**Calculated Debye temperature and Poisson's ratio for crystals that contain tantalum**

Calculations with r2SCAN+rVV10, run in the unnamed code, gave the Debye temperature and Poisson's ratio of 9 crystals that contain tantalum, which are listed in the table.

| crystal | elastic Debye temperature (K) | Poisson's ratio |
|---|---|---|
| TaCu3Se4 (P-43m) | 235.7 | 0.241 |
| TaAlFe2 (Heusler) | 560.3 | 0.224 |
| TaCu3S4 (P-43m) | 284.0 | 0.244 |
| TaCu3Te4 (P-43m) | 209.4 | 0.231 |
| TaAlPb2O6 (Fm-3m) | 468.6 | 0.275 |
| Ba2TaAlO6 (Fm-3m) | 539.0 | 0.250 |
| TaSe2 (Pa-3) | 263.1 | 0.341 |
| TaIr3 (Cu3Au type) | 446.8 | 0.232 |
| ScTaO4 (Pnc2) | 497.7 | 0.316 |

The highest Poisson's ratio in the table was found for TaSe2 (0.341), the lowest Poisson's ratio for TaAlFe2 (0.224). In this table, the Debye temperature and the Poisson's ratio showed no clear relation. The Poisson's ratio decreased step by step along TaCu3S4 0.244, TaCu3Se4 0.241, TaCu3Te4 0.231, where only one element changed, going down its group.